The table below lists the band gaps of 8 crystals that contain oxygen, calculated with r2SCANh in VASP. The geometries had been optimized with HSE06 prior to the calculations reported here. The column with the mean atomic mass is derived from the formula and not from any calculation.

| crystal | structure | mean atomic mass (u) | band gap (eV) |
|---|---|---|---|
| KNbO3 | P4mm | 36 | 2.8 |
| Sr2NbAlO6 | Fm-3m | 39 | 4.4 |
| CdTiO3 | I4/mcm | 42 | 3.1 |
| SbNO | I2_12_12_1 | 51 | 2.4 |
| Si2Bi2O7 | Fd-3m | 53 | 3.8 |
| GaInAg2O4 | P2/m | 58 | 1.5 |
| Ba2HfTiO6 | P4/mmm | 60 | 3.1 |
| Ba2SnO4 | I4/mmm | 65 | 4.3 |

Here the band gap varies without clear regard to the mean atomic mass.